# Crystals that contain copper: minimum optical phonon frequency, mean nearest-neighbour distance and bulk modulus

Below are the minimum optical phonon frequency, mean nearest-neighbour distance and bulk modulus of 7 crystals that contain copper. All values were calculated with PBEsol in VASP.

```
crystal,min. optical phonon at Γ (cm⁻¹),mean nearest-neighbour distance (Å),bulk modulus (GPa)
TaAl5CuMo (P4/mmm),74,2.673,146.7
Ti3Cu2W (P4/mmm),101,2.651,154.6
Cu3Au (Cu3Au type),127,2.628,169.1
KCu2Se2 (I4/mmm),89,2.625,38.3
Li2Cu2TeSe (P4mm),50,2.599,49.1
NbCu (NiAs type),142,2.454,166.7
ScIn2Cu3O6 (P-3m1),26,1.905,138.8
```

Comparing the mean nearest-neighbour distance with the bulk modulus across the table reveals no clear pattern. With a mean nearest-neighbour distance of 2.628 Å, Cu3Au is very close to KCu2Se2 (2.625 Å), but its bulk modulus of 169.1 GPa differs clearly from the 38.3 GPa of KCu2Se2.